## A table of band gap, formation energy and mean nearest-neighbour distance for crystals that contain magnesium

To get a feel for how such data can be read, we start from a table of 8 crystals that contain magnesium. Their band gap, formation energy and mean nearest-neighbour distance were calculated with PBE in VASP. Band gaps from PBE are generally smaller than what measurements give, and this should be kept in mind when reading them.

```
crystal            band gap (eV)  formation energy (eV/atom)  mean nearest-neighbour distance (Å)
Mg2Hg3Te4Se (R3m)           0.00                      -0.459                                2.781
BaMg4Si3 (P4/mmm)           0.00                      -0.281                                2.778
MgCu2SnSe4 (C2/m)           0.00                      -0.410                                2.594
MgZn2Se3 (P3m1)             1.41                      -0.876                                2.503
MgS2 (R-3m)                 0.98                      -0.838                                2.269
Mg2CuO3 (Immm)              0.00                      -1.933                                2.117
MgZn2O3 (Cc)                1.46                      -1.840                                1.990
MgSiO3 (Pnma)               5.44                      -2.619                                1.852
```

Averaged over the 3 crystals that contain oxygen, the band gap is 2.30 eV. For all the other crystals, the average is 0.48 eV. There is a clear inverse trend between the band gap and the mean nearest-neighbour distance. On the whole, the crystals with a larger band gap show a smaller mean nearest-neighbour distance. Not every pair follows the trend, however. MgZn2Se3 has a larger band gap than Mg2CuO3, with 1.41 eV compared with 0.00 eV, but its mean nearest-neighbour distance of 2.503 Å is larger than the 2.117 Å of Mg2CuO3.